# Calculated band gap, electron affinity and mean nearest-neighbour distance for films that contain sulfur

The table gives calculated values of the band gap, electron affinity and mean nearest-neighbour distance for 10 films that contain sulfur. The calculations were done in the unnamed plane-wave code with r2SCAN.

| crystal | crystal structure | film | band gap (eV) | electron affinity (eV) | mean nearest-neighbour distance (Å) |
|---|---|---|---|---|---|
| PbSO3(010) | P2_1/m | 5.3 Å | 3.8 | 2.6 | 1.6953 |
| Mg2CdSeS2(010) | Cmc2_1 | 3.6 Å | 3.5 | 2.9 | 2.4000 |
| VTl2CS(11-20) | P-6m2 | 3.5 Å | 0.7 | 3.0 | 2.2903 |
| Be3CdSeS3(11-20) | R3m | 3.6 Å | 3.6 | 3.1 | 2.0842 |
| SrS3(100) | Aea2 | 13.5 Å | 1.4 | 3.2 | 2.3028 |
| Zn2SeS(11-20) | P3m1 | 9.9 Å | 2.7 | 3.4 | 2.3323 |
| KNa2SbS4(001) | I-42m | 11.7 Å | 2.7 | 3.7 | 2.5899 |
| BaTiAg2S4(010) | I222 | 3.5 Å | 1.9 | 4.0 | 2.4276 |
| Sc2TeS2(010) | Immm | 7.6 Å | 1.5 | 4.1 | 2.5833 |
| HgGeS(11-20) | P3m1 | 10.7 Å | 1.3 | 4.2 | 2.5164 |

- Of the crystals in the table, KNa2SbS4(001) has the largest mean nearest-neighbour distance, at 2.5899 Å, and PbSO3(010) has the smallest mean nearest-neighbour distance, at 1.6953 Å.
- There is a general tendency for the mean nearest-neighbour distance and the electron affinity to rise together, so a larger mean nearest-neighbour distance usually comes with a larger electron affinity.
- Mg2CdSeS2(010) and Be3CdSeS3(11-20) go against this tendency. Mg2CdSeS2(010) has the larger mean nearest-neighbour distance of the two (2.4000 Å against 2.0842 Å), but its electron affinity (2.9 eV) is smaller than that of Be3CdSeS3(11-20) (3.1 eV).
- The electron affinity of Mg2CdSeS2(010) is 2.9 eV and that of BaTiAg2S4(010) is 4.0 eV, a clear difference, even though their mean nearest-neighbour distance is nearly the same (2.4000 Å and 2.4276 Å).